Crystals that contain oxygen and their calculated volume per atom, density and bulk modulus

In this experiment the volume per atom, density and bulk modulus of 8 crystals that contain oxygen were computed with rigid-ion Morse, and LAMMPS 22 Jul 2025 was used for all runs. The table collects the results.

```json
[
  {"crystal": "Mg4SiSnO8", "structure": "I-4", "volume per atom (Å³)": 12.7, "density (g/cm³)": 3.48, "bulk modulus (GPa)": 98.7},
  {"crystal": "ScAlO3", "structure": "P4/mbm", "volume per atom (Å³)": 9.9, "density (g/cm³)": 4.04, "bulk modulus (GPa)": 189.3},
  {"crystal": "Mg2SiSnO6", "structure": "Cc", "volume per atom (Å³)": 11.0, "density (g/cm³)": 4.40, "bulk modulus (GPa)": 126.4},
  {"crystal": "Mg2Zn2SiGeO8", "structure": "Imm2", "volume per atom (Å³)": 9.9, "density (g/cm³)": 4.90, "bulk modulus (GPa)": 180.4},
  {"crystal": "BaCaTiO4", "structure": "I4mm", "volume per atom (Å³)": 14.0, "density (g/cm³)": 4.92, "bulk modulus (GPa)": 106.7},
  {"crystal": "TiSnO4", "structure": "P-42_1m", "volume per atom (Å³)": 11.2, "density (g/cm³)": 5.70, "bulk modulus (GPa)": 219.6},
  {"crystal": "Ba2Sn3O8", "structure": "C2/m", "volume per atom (Å³)": 16.4, "density (g/cm³)": 5.93, "bulk modulus (GPa)": 89.4},
  {"crystal": "SrZn2O3", "structure": "Immm", "volume per atom (Å³)": 12.1, "density (g/cm³)": 6.11, "bulk modulus (GPa)": 124.7}
]
```

Of all crystals in the table, TiSnO4 has the highest bulk modulus, at 219.6 GPa, and Ba2Sn3O8 the lowest, at 89.4 GPa. In most pairs of crystals, the one with the higher bulk modulus has the smaller volume per atom. Compare TiSnO4 with Mg2Zn2SiGeO8: although TiSnO4 has the higher bulk modulus, 219.6 GPa as opposed to 180.4 GPa, its volume per atom (11.2 Å³) is larger than that of Mg2Zn2SiGeO8 (9.9 Å³).